# Density of states near the Fermi level and volume per atom of crystals of space group C2/m that contain zinc

We look at 9 crystals of space group C2/m that contain zinc. The table gives their density of states near the Fermi level and volume per atom. The values were calculated in SIESTA 5.4.2 with PBE.

```
crystal   DOS within 0.2 eV of the Fermi level (states/eV per atom)  volume per atom (Å³)
ZnCuO2                                                          0.6                 9.886
ZnSnO2                                                          0.1                13.665
MgZn2                                                           0.3                16.324
MgZn                                                            0.3                18.051
Mg4ZnPd                                                         0.3                18.593
Na6ZnGa2                                                        0.4                27.005
Na6ZnSb2                                                        0.3                28.632
Na6ZnSn2                                                        0.1                28.637
Na6ZnTl2                                                        0.4                30.138
```

The volume per atom ranges from 9.886 Å³ for ZnCuO2 to 30.138 Å³ for Na6ZnTl2. In this table, knowing the density of states near the Fermi level does not tell us much about the volume per atom. The mean volume per atom is 28.603 Å³ for the 4 crystals that contain sodium. For the others it is 15.304 Å³.